Results for films with (001) faces: maximum atomic spin moment and density of states near the Fermi level

Calculated values of maximum atomic spin moment and density of states near the Fermi level follow for 9 films with (001) faces. Method: PBEsol. Program: FLEUR.

| crystal | crystal structure | film | max. spin moment of an atom (μB) | DOS within 0.2 eV of the Fermi level (states/eV per atom) |
|---|---|---|---|---|
| V(001) | bcc | 5.9 Å | 0.661 | 1.617 |
| Fe(001) | fcc | 10.2 Å | 2.578 | 1.490 |
| Ti2Co(001) | – | 10 Å, Ti at the surface | 0.000 | 1.382 |
| ZrTiCu(001) | – | 11 Å, Ti at the surface | 0.917 | 1.047 |
| HfTiZn(001) | – | 11 Å, Hf at the surface | 0.000 | 1.016 |
| FeCo(001) | – | 8 Å, Fe at the surface | 2.828 | 0.809 |
| FeB(001) | – | 8 Å, Fe at the surface | 1.807 | 0.658 |
| MnO(001) | – | 11 Å, Mn at the surface | 4.034 | 0.434 |
| YMnS2(001) | – | 11 Å, Mn at the surface | 4.046 | 0.416 |

- Sorting by maximum atomic spin moment roughly reverses the order by density of states near the Fermi level. A larger maximum atomic spin moment mostly means a lower density of states near the Fermi level.
- Fe(001) and HfTiZn(001) go against this. Fe(001) has the larger maximum atomic spin moment (2.578 μB against 0.000 μB), yet its density of states near the Fermi level is higher: 1.490 states/eV per atom against 1.016 states/eV per atom.
- Mean maximum atomic spin moment: 0.306 μB for the 3 crystals that contain titanium, 2.659 μB for the rest.